Calculated values of maximum shift of a host atom, gap between filled and empty levels and defect formation energy for point defects in crystals that contain gallium

The following table holds the maximum shift of a host atom, gap between filled and empty levels and defect formation energy of 11 point defects in crystals that contain gallium. Each value was obtained from an r2SCAN+rVV10 calculation in the unnamed code.

```
crystal          crystal structure                                             defect  max. shift of a host atom (Å)  gap between filled and empty levels (eV)  defect formation energy (eV)
GaInTeSe                         –         Se-on-Te antisite, sheet, cell of 36 atoms                          0.044                                       0.9                          -0.7
Al3Ga5N8                      P3m1  Al-on-Ga antisite (site 5 of 5), cell of 48 atoms                          0.055                                       3.0                          -1.9
Al4Ga3AsP6                     R3m                  Cu interstitial, cell of 57 atoms                          0.070                                       0.0                           2.1
GaCuHg2Se4                   I-42m                Cu-on-Ga antisite, cell of 32 atoms                          0.089                                       0.0                           1.6
Ga3In2N5                       R3m                  Li interstitial, cell of 31 atoms                          0.124                                       0.0                           0.6
Lu3GaO6                        R-3         Ga vacancy (site 2 of 2), cell of 39 atoms                          0.169                                       0.0                          10.0
GaIn3Se4                      P3m1                   O interstitial, cell of 33 atoms                          0.414                                       1.0                          -0.6
Sc3Al3GaIn4BN12                 P3          N vacancy (site 1 of 8), cell of 23 atoms                          0.497                                       0.0                           4.3
Ga2Se3                      I4_1md                Se-on-Ga antisite, cell of 40 atoms                          0.506                                       0.7                           4.5
Ga8Se5S3                      P3m1         Ga vacancy (site 1 of 8), cell of 47 atoms                          0.536                                       0.0                           3.6
Al4Ga4Sb5As3                    Cm         Ga vacancy (site 2 of 4), cell of 31 atoms                          0.573                                       0.0                           2.7
```

At 0.573 Å, the maximum shift of a host atom of the Ga vacancy in Al4Ga4Sb5As3 is the largest in the table. At the other end stands the Se-on-Te antisite in GaInTeSe, with 0.044 Å. The defect formation energy and the maximum shift of a host atom mostly rise together in this table. One exception is the Ga vacancy in Lu3GaO6. Its defect formation energy of 10.0 eV exceeds the 2.7 eV of the Ga vacancy in Al4Ga4Sb5As3, but its maximum shift of a host atom (0.169 Å) is smaller than that of the Ga vacancy in Al4Ga4Sb5As3 (0.573 Å).